The table below lists the density, mean nearest-neighbour distance and band gap of 8 crystals of four elements, calculated with rSCAN in VASP. The column for mean atomic mass came from the formula alone, not from the calculations.

| crystal | structure | mean atomic mass (u) | density (g/cm³) | mean nearest-neighbour distance (Å) | band gap (eV) |
|---|---|---|---|---|---|
| BaCaMg4P4 | P2/m | 40 | 2.84 | 2.6818 | 1.552 |
| Al4CoAgRu2 | R-3m | 60 | 7.45 | 2.4878 | 0.000 |
| Mg2Zn2SeS3 | Amm2 | 44 | 3.38 | 2.3872 | 2.750 |
| Zr2Hf2NbN5 | R-3m | 70 | 10.11 | 2.2363 | 0.000 |
| Ga7As2P3N2 | Imm2 | 54 | 5.00 | 2.2356 | 0.232 |
| Sr2NbPbO6 | P4/mmm | 57 | 6.36 | 2.2233 | 0.000 |
| LaYAl2O6 | P4/mmm | 38 | 6.06 | 2.0060 | 3.689 |
| MgZnTe2O8 | P2 | 39 | 5.95 | 1.9135 | 2.056 |

There was a general trend in the table for the band gap to be smaller when the mean atomic mass was higher. Comparing Mg2Zn2SeS3 with BaCaMg4P4 gave an exception. Mg2Zn2SeS3 had a higher mean atomic mass, 44 u against 40 u, and still a band gap that was larger, 2.750 eV against 1.552 eV. Taking only the 3 crystals that contain magnesium gave a mean band gap of 2.119 eV. The other crystals averaged 0.784 eV.